Density and volume per atom for crystals of four elements

The table below gives calculated density and volume per atom for 11 crystals of four elements, obtained with PBE as implemented in GPAW 26.7.0. Unlike the other columns, the mean atomic mass comes straight from the composition and involves no calculation of the crystal. Calculations of this kind cannot tell whether every crystal listed here can be made. Some are known only as theoretical structures.

| crystal | structure | mean atomic mass (u) | density (g/cm³) | volume per atom (Å³) |
|---|---|---|---|---|
| TiAl8CuRh2 | Cmmm | 44.4 | 4.143 | 17.80 |
| Zr2Nb4C3N3 | P3m1 | 52.7 | 7.675 | 11.40 |
| Cs2RbBiF6 | Fm-3m | 67.4 | 4.508 | 24.83 |
| ZrAl2PbO6 | P4/mmm | 44.8 | 7.093 | 10.50 |
| Ta2Mo8Si3Ge3 | C2 | 89.5 | 9.783 | 15.19 |
| BaTiH2Se2 | Pmm2 | 57.5 | 5.557 | 17.19 |
| Si6GeSn2C7 | Imm2 | 35.2 | 4.445 | 13.14 |
| TiNbPb2O6 | P4/mmm | 65.1 | 8.281 | 13.06 |
| Ni2Cu3AgSn2 | Amm2 | 81.7 | 9.168 | 14.79 |
| KLaAl2Ge2 | Pmm2 | 62.9 | 4.078 | 25.60 |
| Cs2Cd3As2Se | P6/mmm | 104.0 | 2.814 | 61.37 |

Sorting the table by density shows that the volume per atom is mostly smaller where the density is higher, though not in every case. One counter-example is Ta2Mo8Si3Ge3, whose density of 9.783 g/cm³ is higher than the 7.093 g/cm³ of ZrAl2PbO6. Even so, its volume per atom is larger, at 15.19 Å³ compared with 10.50 Å³. Heavier atoms explain why Ta2Mo8Si3Ge3 is denser than ZrAl2PbO6 despite its larger volume per atom. The mean atomic mass is 89.5 u for Ta2Mo8Si3Ge3 and 44.8 u for ZrAl2PbO6. The values of density span from 2.814 g/cm³ (Cs2Cd3As2Se) up to 9.783 g/cm³ (Ta2Mo8Si3Ge3).